Point defects in crystals that contain yttrium: change in volume per atom and distance to the site's neighbours

Calculated change in volume per atom and distance to the site's neighbours are given for 6 point defects in crystals that contain yttrium, using PET-OMat-S+D3(BJ) as implemented in UPET.

<table>
<tr><th>crystal</th><th>crystal structure</th><th>defect</th><th>change in volume (%)</th><th>mean distance to neighbours (Å)</th></tr>
<tr><td>LaY5O9</td><td>Cm</td><td>20% Sr</td><td>4.74</td><td>2.56</td></tr>
<tr><td>YSiTe3</td><td>P-31m</td><td>Sb-doped, cell of 30 atoms</td><td>-0.91</td><td>2.54</td></tr>
<tr><td>Y6ScInN8</td><td>P2/m</td><td>6.25% C</td><td>0.75</td><td>2.44</td></tr>
<tr><td>YVO4</td><td>I4_1/amd</td><td>16.7% Cd</td><td>0.27</td><td>2.44</td></tr>
<tr><td>YAlGaN3</td><td>Cc</td><td>25% Sn</td><td>2.41</td><td>2.05</td></tr>
<tr><td>NaYZnN2</td><td>I4mm</td><td>Sb-doped, cell of 25 atoms</td><td>1.80</td><td>2.03</td></tr>
</table>

The largest change in volume per atom in the table belongs to LaY5O9 with 20% Sr (4.74 %), the smallest to Sb-doped YSiTe3 (-0.91 %). No clear relation between change in volume per atom and distance to the site's neighbours is apparent in this table.